## Effective electron mass, mean nearest-neighbour distance and density for a set of crystals of four elements

We calculated effective electron mass, mean nearest-neighbour distance and density for 9 crystals of four elements. The method was r2SCAN, and the program was VASP 6.6.1.

```
crystal	structure	electron mass (mₑ)	mean nearest-neighbour distance (Å)	density (g/cm³)
NaAsCO	R3m	0.7	1.7625	1.80
YScAl2N4	P4/mmm	0.4	2.1399	4.56
Cs2ScCoBr6	P-3m1	0.9	2.8891	4.41
Mg2CdHg3Te6	C2	0.1	2.8183	6.06
K3NaSe2O8	P-3m1	0.6	1.9189	3.21
Cs2Mg2SbP	P4mm	0.4	3.0758	3.95
Mg2Cd4Te5S	Cm	0.1	2.6892	4.95
GaInCdS4	Ama2	0.2	2.3331	4.07
Zr2As3S12N	Pm	0.8	2.1017	2.95
```

On the whole, the density drops as the effective electron mass rises. Cs2ScCoBr6 and K3NaSe2O8 go against the tendency. The effective electron mass is larger for Cs2ScCoBr6, at 0.9 mₑ against 0.6 mₑ. Its density is still higher, at 4.41 g/cm³ against 3.21 g/cm³. For the 3 crystals that contain cadmium, the mean effective electron mass is 0.1 mₑ. For the rest it is 0.6 mₑ.